Density and volume per atom of crystals that contain molybdenum

VASP was used with r2SCAN to calculate density and volume per atom. The calculations cover 11 crystals that contain molybdenum. The table below gives the results. Mean atomic masses are taken from the chemical formulas. They are not outputs of the calculations.

```
crystal     structure  mean atomic mass (u)  density (g/cm³)  volume per atom (Å³)
Ti3Al8Mo         Imm2                  38.0             4.08                  15.5
Sr3Mo2O7       I4/mmm                  47.2             5.82                  13.5
Ba2CaMoO6       Fm-3m                  50.7             5.67                  14.8
Nb2MoN3         P-62m                  54.0             8.44                  10.6
ZrNb3Mo2C3       P3m1                  66.4             7.92                  13.9
W3Mo2Si10        Fmmm                  68.3             8.45                  13.4
CrW2MoN4         P3m1                  71.5            12.27                   9.7
CrMo             Cmmm                  74.0             9.01                  13.6
Ta2MoC3         P-3m1                  82.3            12.54                  10.9
MoSn2          P6_222                 111.1             9.46                  19.5
NbW2Mo2            Cm                 130.5            13.39                  16.2
```

The highest density in the table is that of NbW2Mo2, 13.39 g/cm³. The lowest is that of Ti3Al8Mo, 4.08 g/cm³. The density and the mean atomic mass mostly rise together. Where the density is higher, the mean atomic mass is usually higher too. Sr3Mo2O7 and Ba2CaMoO6 are an example of an exception. Although the density of Sr3Mo2O7 is higher, at 5.82 g/cm³ against 5.67 g/cm³, its mean atomic mass is lower, at 47.2 u against 50.7 u. Density is the mean atomic mass divided by the volume per atom. With mass in u and volume in Å³, multiplying the quotient by 1.6605 gives g/cm³.